# Computed Debye temperatures across crystals of space group P3m1

Using UPET with PET-OMAD-S, we computed the Debye temperatures for a set of 17 crystals of space group P3m1, listed in the table that follows. The mean atomic mass listed for each crystal is fixed by its formula and is not an outcome of the calculations.

| crystal | elastic Debye temperature (K) | mean atomic mass (u) |
|---|---|---|
| PdPtSnSb | 229 | 135 |
| Ge2SnPb | 182 | 118 |
| ZnBeHgTe3 | 182 | 110 |
| Ta2Nb2CN | 373 | 96 |
| Cd2HgSeS2 | 180 | 95 |
| AlIn2Sb2P | 237 | 89 |
| AlIn3As4 | 249 | 84 |
| Ru2SiGe | 450 | 76 |
| Al2BSb3 | 286 | 72 |
| In2CS | 294 | 68 |
| TaNb5CN5 | 565 | 61 |
| Zr2NbCN2 | 643 | 53 |
| ScGa3In2N6 | 467 | 47 |
| Zn3CdO4 | 326 | 47 |
| ScAl2In3N6 | 464 | 44 |
| AlGaPN | 477 | 35 |
| Sc2CS | 302 | 33 |

The Debye temperature and the mean atomic mass pull in opposite directions. A higher Debye temperature usually means a lower mean atomic mass. Compare TaNb5CN5 with Sc2CS: the Debye temperature is higher for TaNb5CN5 (565 K against 302 K), while the mean atomic mass is higher (61 u against 33 u). We also see an exception in Ta2Nb2CN compared with Al2BSb3. At 373 K, Ta2Nb2CN has a higher Debye temperature than Al2BSb3 (286 K), but a higher mean atomic mass (96 u against 72 u). The Debye temperature spans from 180 K for Cd2HgSeS2 up to 643 K for Zr2NbCN2.